This table collects calculated values of change in volume per atom and distance to the site's neighbours for 10 point defects in crystals that contain ruthenium. The calculations used PET-OMAD-S as implemented in UPET.

| crystal | crystal structure | defect | change in volume (%) | mean distance to neighbours (Å) |
|---|---|---|---|---|
| Zr3Ru2WSi3 | Amm2 | 11.1% Hf | -0.18 | 2.8513 |
| LaRu2Si2 | I4/mmm | Ag-doped, cell of 25 atoms | 0.48 | 2.5169 |
| NbAl2Ru | I-4m2 | 12.5% Zr | 0.94 | 2.8357 |
| Ru | hcp | 6.25% Ag | 1.25 | 2.7104 |
| RuP3 | P-1 | Sn-doped, cell of 48 atoms | 1.64 | 2.4339 |
| ZrRuAs | P-62m | Mo-doped, cell of 27 atoms | -1.17 | 2.9979 |
| YAlRu3Si | P-6m2 | Sc-doped, cell of 36 atoms | -0.60 | 3.2689 |
| Al2RhRu | P4/mmm | 25% Au | 1.69 | 2.6542 |
| TiAl5Ru6 | Cmmm | In-doped, cell of 36 atoms | 1.37 | 2.6593 |
| IrRu | R-3m | Pt-doped, cell of 32 atoms | 0.33 | 2.7106 |

The distance to the site's neighbours and the change in volume per atom broadly run in opposite directions. The tendency does not hold for Ru with 6.25% Ag and Ag-doped LaRu2Si2. Although the distance to the site's neighbours is larger for Ru with 6.25% Ag, at 2.7104 Å compared with 2.5169 Å, its change in volume per atom of 1.25 % is larger than the 0.48 % of Ag-doped LaRu2Si2. For the 3 crystals that contain silicon, the mean change in volume per atom is -0.10 %. It is 0.86 % for all other crystals.